This page gathers band gaps for 17 crystals that contain nitrogen. None of these numbers are measured. They come from PBE0 calculations run in VASP. Structure relaxation was done beforehand, using PBEsol. We list the mean atomic mass for reference. It is obtained from the formula alone.

| crystal | mean atomic mass (u) | band gap (eV) |
|---|---|---|
| YMgGaSnN4 (Pm) | 45 | 2.73 |
| GaAlN2 (R-3m) | 31 | 4.50 |
| Ga6AsP3N2 (P1) | 51 | 3.03 |
| KTiCuN2 (P-4m2) | 36 | 2.79 |
| Ti2SiGeN4O2 (P1) | 28 | 4.54 |
| ScAl4GaN6 (Cm) | 26 | 5.66 |
| AlN (zinc blende) | 20 | 5.31 |
| Al3BN4 (Pm) | 18 | 6.42 |
| InBPN (P3m1) | 43 | 1.41 |
| Ga3InN4 (P-4m2) | 48 | 2.78 |
| Na2NbNO6 (R32) | 25 | 4.17 |
| YScAlN3 (P3m1) | 34 | 2.03 |
| BaSrC4S4N4 (C2) | 33 | 5.65 |
| Ga3InN4 (P-43m) | 48 | 2.91 |
| MgGaInSnN4 (Pm) | 48 | 2.41 |
| Hf3N4 (I-43d) | 84 | 3.61 |
| Mg2SiSnN4 (I-4) | 31 | 4.11 |

Crystals with a larger band gap tend to have a lower mean atomic mass, though not in every case. An example that breaks the pattern: Hf3N4 (band gap 3.61 eV, mean atomic mass 84 u) and YScAlN3 (band gap 2.03 eV, mean atomic mass 34 u). Although the band gap of Hf3N4 is larger, its mean atomic mass is higher. The mean band gap is 2.38 eV for the 4 crystals that contain indium and 4.20 eV for all others. A calculated crystal is not always one that can be made. Some of the crystals here exist only on paper, and calculations like these cannot settle the question.